We calculated the formation energies of 12 crystals that contain silver with PBEsol in GPAW 26.7.0, and the results are listed below. We did not calculate the mean atomic mass. It is simply worked out from the chemical formula.

| crystal | structure | formation energy (eV/atom) | mean atomic mass (u) |
|---|---|---|---|
| SrAg4CS | P-6m2 | 0.5029 | 80 |
| In2Ag2Sb | Cm | 0.0699 | 113 |
| Ag6Au5Sn3 | P3m1 | 0.0664 | 142 |
| InAgSn | P3m1 | 0.0245 | 114 |
| In5Ag3Au2Sn2 | Cm | -0.0126 | 127 |
| AgPd | R-3m | -0.0529 | 107 |
| Co2Ag2Si3Ge | Pm | -0.1609 | 61 |
| AgAu3Sn4 | Pmma | -0.1650 | 147 |
| Ag2Au3Pt4Sn3 | P-3m1 | -0.1707 | 162 |
| AgAuPd6Sn4 | C2/m | -0.4523 | 118 |
| Tl2AgAuO4 | P-6m2 | -0.4574 | 97 |
| AgWO3 | cubic perovskite | -1.4574 | 68 |

The mean atomic mass does not follow the formation energy in any obvious way across this set of crystals. Of all the crystals in the table, SrAg4CS has the highest formation energy at 0.5029 eV/atom, while AgWO3 has the lowest formation energy at -1.4574 eV/atom.